Below are effective hole mass, effective electron mass and band gap for 15 crystals that contain strontium. All numbers come from our own PBE calculations in VASP.

```
crystal,structure,hole mass (mₑ),electron mass (mₑ),band gap (eV)
SrSnSe2,R-3m,0.3,0.21,1.075
Sr3Hf2SnO9,P4/mmm,1.3,0.42,2.752
Sr2TaBiO6,I4/m,0.5,0.59,2.707
SrMg2P2,P-3m1,0.3,0.39,1.454
BaNa3Sr2P3,Amm2,0.3,0.16,1.213
SrCaZr2O6,Cmmm,1.3,0.55,3.261
SrSnSe2,Imma,0.1,0.12,0.423
SrCaSnPbO6,Cm,1.8,0.41,0.949
Sr4Se3S,Pm-3m,0.4,0.40,2.292
Ba2SrSn3O9,P-3m1,1.0,0.14,0.527
SrYGaO4,I4mm,1.6,0.60,3.757
Ba5Sr3Zn4S12,Pm,0.7,0.49,2.173
BaSrAg4O4,C2,0.8,0.98,1.583
SrMg2Sb2,P-3m1,0.2,0.30,0.981
SrMgBr4,R-3m,1.2,0.31,2.603
```

The band gap and the effective electron mass tend to rise together here: a larger band gap usually comes with a larger effective electron mass. Compare Sr3Hf2SnO9 with BaSrAg4O4: the band gap of Sr3Hf2SnO9 is larger (2.752 eV against 1.583 eV), and still its effective electron mass is smaller, at 0.42 mₑ against 0.98 mₑ. The effective electron mass is largest for BaSrAg4O4 (0.98 mₑ) and smallest for SrSnSe2 (Imma) (0.12 mₑ). For the 7 entries that contain oxygen, the mean effective electron mass comes to 0.53 mₑ. The other entries give 0.30 mₑ.

These results do not settle whether all the crystals can be made. A few of them exist only on paper.